## Calculated electron affinity, minimum direct gap and ionisation energy of films with (110) faces

Calculated values of electron affinity, minimum direct gap and ionisation energy are given below for 6 films with (110) faces. All were obtained with HSE06@PBE using GPAW 26.7.0. Structural relaxation was carried out in advance with PBEsol.

| crystal | crystal structure | film | electron affinity (eV) | minimum direct gap (eV) | ionisation energy (eV) |
|---|---|---|---|---|---|
| CdSe(110) | zinc blende | 6.5 Å | 3.9 | 2.274 | 6.165 |
| GaP(110) | zinc blende | 11.6 Å | 4.0 | 2.441 | 5.749 |
| AlP(110) | – | 10 Å, P at the surface | 4.5 | 2.008 | 6.199 |
| Cs2RbI3(110) | I4/mmm | 11.3 Å | 1.3 | 4.836 | 6.144 |
| RbH(110) | rock salt | 16.8 Å | 0.8 | 3.514 | 3.890 |
| SiGe(110) | zinc blende | 13.8 Å, H-capped | 3.3 | 1.507 | 4.786 |

Where the electron affinity is larger, the ionisation energy is, as a rule, higher too. This tendency is not followed by GaP(110) and CdSe(110). Although GaP(110) has the larger electron affinity (4.0 eV against 3.9 eV), its ionisation energy is lower (5.749 eV against 6.165 eV). The highest ionisation energy in the table is found for AlP(110) (6.199 eV), the lowest for RbH(110) (3.890 eV).